## Computed mean nearest-neighbour distance, density and effective electron mass for crystals of four elements

The table below lists the mean nearest-neighbour distance, density and effective electron mass of 9 crystals of four elements, which I calculated with r2SCAN+rVV10 in VASP 6.6.1. The column with the mean atomic mass is determined by the formula of each crystal rather than by the calculations.

```
crystal     structure  mean nearest-neighbour distance (Å)  mean atomic mass (u)  density (g/cm³)  electron mass (mₑ)
BaSrHf2O6      P4/mmm                               2.2243                 67.79            8.019               0.478
SnBiSbTe4        C2/m                               3.0593                137.12            6.807               0.156
Ga2InBN4         P3m1                               1.8104                 40.14            6.456               0.193
Na2TaNbO6          R3                               2.0087                 41.58            5.804               0.799
Ge8Te3Se4S         Pm                               2.5616                 81.99            5.412               0.262
LaScAl2O6       P-3m1                               1.9281                 33.38            4.707               2.223
Zn3CdSeS3         R3m                               2.3766                 60.46            4.679               0.168
HfSiGeO6           P2                               1.6926                 41.69            3.858               0.603
Rb2CaH2Cl2     P4/mmm                               2.6764                 40.56            2.370               0.898
```

Looking at the mean atomic masses and effective electron masses together, a higher mean atomic mass is mostly accompanied by a smaller effective electron mass. This does not hold for HfSiGeO6 and Ga2InBN4. Although the mean atomic mass of HfSiGeO6 is higher (41.69 u compared with 40.14 u), its effective electron mass of 0.603 mₑ is larger than the 0.193 mₑ of Ga2InBN4. Likewise, Ge8Te3Se4S does not follow the trend when compared with Zn3CdSeS3. With a mean atomic mass of 81.99 u, Ge8Te3Se4S exceeds the 60.46 u of Zn3CdSeS3, while its effective electron mass (0.262 mₑ) is larger than the 0.168 mₑ found for Zn3CdSeS3. Calculations of this kind cannot tell whether every crystal listed here can be synthesised, and some are known only as computed structures.